# Calculated effective hole mass and band gap of crystals that contain oxygen

Each row of the table below is one of 9 crystals that contain oxygen. The columns give the effective hole mass and band gap, which we calculated with PBEsol+U in SIESTA.

```
crystal             hole mass (mₑ)  band gap (eV)
Ta2MoO8 (Cmm2)                 2.3          0.990
CrAgMoBiO8 (I-4)               4.9          1.356
TaVO5 (Pmn2_1)                 2.2          1.679
TaNbO5 (Pmn2_1)                2.2          1.847
Li6HgO4 (P4_2/nmc)             2.0          1.932
ZrTi2Pb3O9 (Cmmm)              0.5          2.359
HfTiPb2O6 (Imm2)               0.5          2.529
Li6ZnO4 (P4_2/nmc)             1.7          3.612
MgMoO4 (Cmcm)                  1.4          3.787
```

When we sorted the crystals by effective hole mass, the band gap mostly went the other way: where the effective hole mass was larger, the band gap was usually smaller. Not all crystals followed this. Compared with ZrTi2Pb3O9, Li6ZnO4 had a larger effective hole mass, 1.7 mₑ against 0.5 mₑ, and still a larger band gap, 3.612 eV against 2.359 eV. Among the crystals, 3 contain tantalum. Their mean band gap was 1.505 eV, while the others had a mean band gap of 2.596 eV.